Table of density, lattice parameter c and mean nearest-neighbour distance for crystals of space group I4/m that contain nitrogen

Ran 9 crystals of space group I4/m that contain nitrogen in the unnamed code with PBEsol. The table lists the resulting density, lattice parameter c and mean nearest-neighbour distance. Not computed: mean atomic mass. It is fixed by the formula.

<table>
<tr><th>crystal</th><th>density (g/cm³)</th><th>mean atomic mass (u)</th><th>c (Å)</th><th>mean nearest-neighbour distance (Å)</th></tr>
<tr><td>Y4HfN5</td><td>7.4</td><td>60.41</td><td>4.7707</td><td>2.3220</td></tr>
<tr><td>LuSc4N5</td><td>6.1</td><td>42.48</td><td>4.5215</td><td>2.2210</td></tr>
<tr><td>YSc4N5</td><td>4.8</td><td>33.88</td><td>4.5666</td><td>2.2104</td></tr>
<tr><td>Sc4GaN5</td><td>4.9</td><td>31.96</td><td>4.4415</td><td>2.2007</td></tr>
<tr><td>Sc4InN5</td><td>5.3</td><td>36.47</td><td>4.4959</td><td>2.1879</td></tr>
<tr><td>Sc4AlN5</td><td>4.3</td><td>27.68</td><td>4.4226</td><td>2.1537</td></tr>
<tr><td>Ta4N5</td><td>13.3</td><td>88.20</td><td>4.2591</td><td>2.0986</td></tr>
<tr><td>ZrTi4N5</td><td>5.9</td><td>35.27</td><td>4.2970</td><td>2.0830</td></tr>
<tr><td>HfTi4N4</td><td>7.3</td><td>47.33</td><td>4.1984</td><td>2.0544</td></tr>
</table>

Crystals with a larger lattice parameter c mostly have a larger mean nearest-neighbour distance too. Not without exceptions. Compare YSc4N5 and LuSc4N5. YSc4N5 has the larger lattice parameter c, 4.5666 Å against 4.5215 Å. But its mean nearest-neighbour distance is smaller, 2.2104 Å against 2.2210 Å. Sc4AlN5 4.4226 Å, Sc4GaN5 4.4415 Å, Sc4InN5 4.4959 Å. Going down the group, lattice parameter c increases each time.